The following table gathers 6 crystals of space group I4/m that contain nitrogen, together with their volume per atom, lattice parameter c and density of states near the Fermi level as calculated at the PBE level in CP2K 2026.2.

```
crystal	volume per atom (Å³)	c (Å)	DOS within 0.2 eV of the Fermi level (states/eV per atom)
Nb4N5	11.434	4.309	0.215
Hf5CN4	11.691	4.528	0.281
Ta4N5	11.147	4.272	0.170
Sb4N5	15.732	4.692	0.290
ZrTi4N5	10.215	4.352	0.433
Ti5CN4	9.692	4.255	0.398
```

As a rule, though not without exceptions, the crystals whose volume per atom is larger are also those whose lattice parameter c is larger. You can see an exception in Nb4N5 and ZrTi4N5: Nb4N5 has the larger volume per atom of the two, 11.434 Å³ compared with 10.215 Å³, and still its lattice parameter c (4.309 Å) is smaller than that of ZrTi4N5 (4.352 Å). Of all the crystals here, Sb4N5 has the largest lattice parameter c (4.692 Å), while Ti5CN4 has the smallest (4.255 Å).